Crystals of three elements: minimum direct gap and refractive index at 589 nm

Each row of the table belongs to one of 15 crystals of three elements and gives minimum direct gap and refractive index at 589 nm, calculated with mBJ in VASP. All structures come from an earlier relaxation with HSE06, a different method.

```
crystal                    minimum direct gap (eV)  refractive index at 589 nm
MgSiO3 (R-3)                                 8.312                         1.6
GeCO4 (I-4)                                  7.961                         1.6
SiGeO4 (I-4)                                 7.788                         1.4
ZnSiN2 (Pna2_1)                              4.779                         2.1
Mg5ZnO6 (P-6m2)                              4.630                         1.6
LaAlO3 (cubic perovskite)                    4.241                         2.1
Mg5CdO6 (P-6m2)                              3.435                         1.6
GeSiO3 (cubic perovskite)                    3.317                         2.4
TiGeO3 (cubic perovskite)                    2.709                         2.9
HfGeO3 (cubic perovskite)                    2.643                         2.7
ZrGeO3 (cubic perovskite)                    2.593                         2.8
LaYO3 (cubic perovskite)                     1.895                         2.7
LaInO3 (cubic perovskite)                    1.810                         2.3
B2AsP (P-4m2)                                1.581                         3.0
Mg3BN3 (P4/mmm)                              1.464                         2.1
```

Crystals with a higher refractive index at 589 nm mostly have a smaller minimum direct gap, though not without exceptions. Compare TiGeO3 with Mg3BN3: TiGeO3 has the higher refractive index at 589 nm, 2.9 against 2.1, and still its minimum direct gap (2.709 eV) is larger than that of Mg3BN3 (1.464 eV). For the 4 crystals that contain silicon, the mean minimum direct gap comes to 6.049 eV. The other crystals give a mean of 3.178 eV. Replacing one element by the next heavier member of its group, as in TiGeO3 2.709 eV, ZrGeO3 2.593 eV, HfGeO3 2.643 eV, does not move the minimum direct gap steadily one way.